The table below lists the substitution energy, density of states near the Fermi level and change in volume per atom of 7 tantalum-doped crystals, as calculated with PBEsol in VASP 6.6.1.

<table>
<tr><th>crystal</th><th>crystal structure</th><th>defect</th><th>substitution energy (eV)</th><th>DOS within 0.4 eV of the Fermi level (states/eV per atom)</th><th>change in volume (%)</th></tr>
<tr><td>OsO2</td><td>P4_2/mnm</td><td>Ta-doped, cell of 24 atoms</td><td>-5.231</td><td>0.54</td><td>1.4</td></tr>
<tr><td>Ti2Rh</td><td>I4/mmm</td><td>Ta-doped, cell of 27 atoms</td><td>0.430</td><td>0.61</td><td>0.6</td></tr>
<tr><td>TiNi3As4</td><td>P-3m1</td><td>Ta-doped, cell of 32 atoms</td><td>0.915</td><td>0.48</td><td>0.3</td></tr>
<tr><td>Nb2CN</td><td>P-3m1</td><td>Ta-doped, +2% biaxial strain in the (0001) plane, cell of 36 atoms</td><td>0.055</td><td>0.42</td><td>0.0</td></tr>
<tr><td>NbSi3C4</td><td>P3m1</td><td>Ta-doped, cell of 32 atoms</td><td>-0.202</td><td>0.25</td><td>0.0</td></tr>
<tr><td>ZrTi2N3</td><td>P-3m1</td><td>Ta-doped, cell of 24 atoms</td><td>1.378</td><td>0.38</td><td>-1.1</td></tr>
<tr><td>ZrCoNiSi2</td><td>I-4m2</td><td>Ta-doped, cell of 25 atoms</td><td>1.629</td><td>0.66</td><td>-1.4</td></tr>
</table>

Of the crystals listed, Ta-doped OsO2 has the largest change in volume per atom, at 1.4 %, and Ta-doped ZrCoNiSi2 the smallest, at -1.4 %. As a rule, the crystals with the larger change in volume per atom are those with the lower substitution energy. Ta-doped Ti2Rh and Ta-doped NbSi3C4 run against this tendency. Although Ta-doped Ti2Rh has the larger change in volume per atom (0.6 %, compared with 0.0 % for Ta-doped NbSi3C4), its substitution energy of 0.430 eV is higher than the -0.202 eV of Ta-doped NbSi3C4. The energies listed apply to neutral defects, where atoms are exchanged with the pure elements.